Table of density, band gap, volume per atom and formation energy for crystals that contain lithium

We list 15 crystals that contain lithium in the table below. Each row shows the density, band gap, volume per atom and formation energy of one crystal. These values were computed with MS2 in VASP.

| crystal | density (g/cm³) | band gap (eV) | volume per atom (Å³) | formation energy (eV/atom) |
|---|---|---|---|---|
| Li2MgSn (Heusler) | 3.580 | 0.00 | 18.2 | -0.35 |
| LiY2Ru (Heusler) | 5.707 | 0.00 | 20.8 | -0.22 |
| Li2MgPb (Heusler) | 5.265 | 0.00 | 19.3 | -0.27 |
| Li2PbBiSb (P4mm) | 6.635 | 0.00 | 27.6 | -0.09 |
| Li2TaAsO6 (P4/m) | 5.954 | 1.17 | 10.2 | -2.09 |
| LiRuPb2 (Heusler) | 11.547 | 0.00 | 18.8 | 0.09 |
| Li2MoGeO6 (R-3) | 4.856 | 2.51 | 9.5 | -2.01 |
| Li2TaVO6 (P4/m) | 5.460 | 1.08 | 10.4 | -2.49 |
| Li6MgCl8 (Fm-3m) | 2.185 | 7.03 | 17.7 | -1.94 |
| LiZn (P4/mmm) | 4.349 | 0.00 | 13.8 | -0.10 |
| LiNbS3 (R3c) | 3.373 | 0.92 | 19.3 | -0.94 |
| LiGa2Ru (Heusler) | 7.727 | 0.00 | 13.3 | -0.37 |
| Li2MgCd (Heusler) | 3.450 | 0.00 | 18.1 | -0.17 |
| Li2MgIn (Heusler) | 3.454 | 0.00 | 18.4 | -0.25 |
| Li2PbBiP (P4mm) | 6.392 | 0.00 | 24.0 | -0.15 |

Where the volume per atom is larger, the formation energy is usually higher too. Compare LiNbS3 with LiZn. The volume per atom is larger for LiNbS3 (19.3 Å³ against 13.8 Å³). The formation energy is lower for LiNbS3 (-0.94 eV/atom against -0.10 eV/atom). This runs against the tendency. Not every crystal here has necessarily been made. The calculations cannot tell us which ones can be. Some exist only on paper.